Net spin moment per atom and work function computed for films that contain chromium

The following table gives calculated values of net spin moment per atom and work function for 8 films that contain chromium. All calculations used LDA and were run in SIESTA 5.4.2. The geometries used here come from an earlier relaxation with PBE.

| crystal | crystal structure | film | net moment per atom (μB) | work function (eV) |
|---|---|---|---|---|
| CrGeTe2(100) | Pnnm | 10.2 Å | 1.00 | 4.647 |
| CrSi(11-20) | P6_3/mmc | 4.2 Å | 1.03 | 4.951 |
| Ti2CrN3(110) | I4/mmm | 8.4 Å | 0.44 | 3.642 |
| NaCrSeS(11-20) | R3m | 7.4 Å | 0.75 | 4.097 |
| CrAgTe2(11-20) | R3m | 4.1 Å | 0.75 | 5.037 |
| NaCrSe2(11-20) | R-3m | 7.6 Å | 0.75 | 4.296 |
| Li2CrO3(010) | Cc | 12.7 Å | 0.33 | 4.974 |
| MnCrTe2(110) | P4/mmm | 5.7 Å | 2.15 | 4.545 |

The net spin moment per atom and the work function show no clear relation in this table. Averaged over the 3 crystals that contain tellurium, the net spin moment per atom is 1.30 μB, compared with 0.66 μB for the remaining crystals. The net spin moment per atom is largest for MnCrTe2(110) and smallest for Li2CrO3(010), at 2.15 μB and 0.33 μB respectively.